Calculated density, volume per atom and static permittivity for crystals of four elements

The table lists density, volume per atom and static permittivity for 10 crystals of four elements, calculated with r2SCAN in the unnamed code.

```
crystal,structure,density (g/cm³),volume per atom (Å³),static relative permittivity
TaNbGa2O8,P2,7.065,10.60,23.03
MgZn2C3N6,C2/m,3.565,10.68,13.50
ZrTi2Zn3N6,P31m,5.789,11.17,126.29
YAlGa4N6,Cm,5.454,12.15,10.95
Ba2ZrSnO6,Fm-3m,6.668,14.46,24.23
La2C2SO,Cm,4.588,21.11,19.69
Na2BeSnS4,I-4,2.788,22.48,8.12
ZrAsPS6,Pm,2.746,26.17,9.85
MgGa2TeSe3,P1,4.578,27.37,9.19
Mg2AlAgTe4,I-42m,4.464,32.26,8.17
```

The static permittivity ranges from 8.12 for Na2BeSnS4 to 126.29 for ZrTi2Zn3N6. As a rule, the entries with higher densities also show higher static permittivities.

TaNbGa2O8 and ZrTi2Zn3N6 go against this: TaNbGa2O8 has the higher density (7.065 g/cm³ against 5.789 g/cm³), yet its static permittivity is lower, 23.03 against 126.29. MgGa2TeSe3 and MgZn2C3N6 also go against the tendency. The density of MgGa2TeSe3 is higher, 4.578 g/cm³ compared with 3.565 g/cm³, while the static permittivity of MgGa2TeSe3 is lower, 9.19 compared with 13.50 for MgZn2C3N6. The 3 crystals that contain zirconium have a mean static permittivity of 53.46, the others one of 13.24.